Here you find calculated substitution energy and density of states near the Fermi level for 11 zirconium-doped crystals. The method is PBEsol, and the program is Quantum ESPRESSO 7.5.

| crystal | crystal structure | defect | substitution energy (eV) | DOS within 0.4 eV of the Fermi level (states/eV per atom) |
|---|---|---|---|---|
| TiTaRu2 | P4/mmm | Zr-doped, cell of 32 atoms | 0.5 | 1.0 |
| TiPd2 | I4/mmm | Zr-doped, cell of 27 atoms | −0.2 | 0.6 |
| TiSi | Cmmm | Zr-doped, cell of 32 atoms | 0.2 | 0.6 |
| TiNbO4 | Pmma | Zr-doped, cell of 24 atoms | −0.4 | 0.6 |
| WMo2 | CdI2 type | Zr-doped, cell of 27 atoms | −0.1 | 0.6 |
| Li | bcc | Zr-doped, cell of 54 atoms | 2.0 | 0.5 |
| HfTiN2 | P4/mmm | Zr-doped, cell of 32 atoms | 0.1 | 0.4 |
| TaNbC2 | P3m1 | Zr-doped, cell of 48 atoms | −0.6 | 0.3 |
| HfTaNb2C4 | P4/mmm | Zr-doped, cell of 32 atoms | −0.6 | 0.3 |
| TaSi2 | P6_422 | Zr-doped, cell of 27 atoms | −0.2 | 0.3 |
| Ta2NbN3 | P-6 | Zr-doped, cell of 36 atoms | −0.8 | 0.1 |

Crystals with a higher density of states near the Fermi level tend to have a higher substitution energy as well. Take Zr-doped TiNbO4 and Zr-doped HfTiN2. The density of states near the Fermi level of Zr-doped TiNbO4 is higher (0.6 states/eV per atom vs. 0.4 states/eV per atom), but its substitution energy is lower (−0.4 eV vs. 0.1 eV). This goes against the trend. Zr-doped TiPd2 and Zr-doped Li are also an exception. Zr-doped TiPd2 has the higher density of states near the Fermi level (0.6 states/eV per atom against 0.5 states/eV per atom). But its substitution energy is lower: −0.2 eV against 2.0 eV. Zr-doped Li has the highest substitution energy in the table, with 2.0 eV. Zr-doped Ta2NbN3 has the lowest substitution energy, with −0.8 eV. The mean substitution energy is −0.6 eV for the 4 crystals that contain niobium. It is 0.3 eV for the remaining crystals.

Defect energies here refer to the pure elements as the source and sink of atoms. The defects are neutral.